Results for point defects in crystals that contain boron: change in volume per atom and maximum gap near the Fermi level

For 9 point defects in crystals that contain boron, the change in volume per atom and maximum gap near the Fermi level given here were obtained from calculations with r2SCAN+rVV10, performed in the unnamed code.

```
crystal	crystal structure	defect	change in volume (%)	max. gap near the Fermi level (eV)
GaBO3	R-3c	Si-doped, cell of 40 atoms	3.358	4.1
BaGeB2O6	R-3	S-doped, cell of 40 atoms	3.235	4.1
AlBAs2	P-4m2	12.5% Si	2.296	0.9
BaBBiS4	P-1	In-doped, cell of 42 atoms	1.655	1.8
Mg3BN3	P6_3/mmc	Ge-doped, cell of 56 atoms	1.562	0.6
AlBO3	R-3c	Si-doped, cell of 40 atoms	1.418	4.7
SrSnB2O6	R-3	In-doped, cell of 40 atoms	1.149	4.4
BN	wurtzite	C-doped, cell of 72 atoms	0.416	5.3
BP	R3m	Si-doped, cell of 50 atoms	-0.647	0.6
```

Among the crystals in the table, 4 contain oxygen. Their mean maximum gap near the Fermi level is 4.3 eV, compared with 1.8 eV for the remainder. No evident connection between the change in volume per atom and the maximum gap near the Fermi level can be discerned in these data.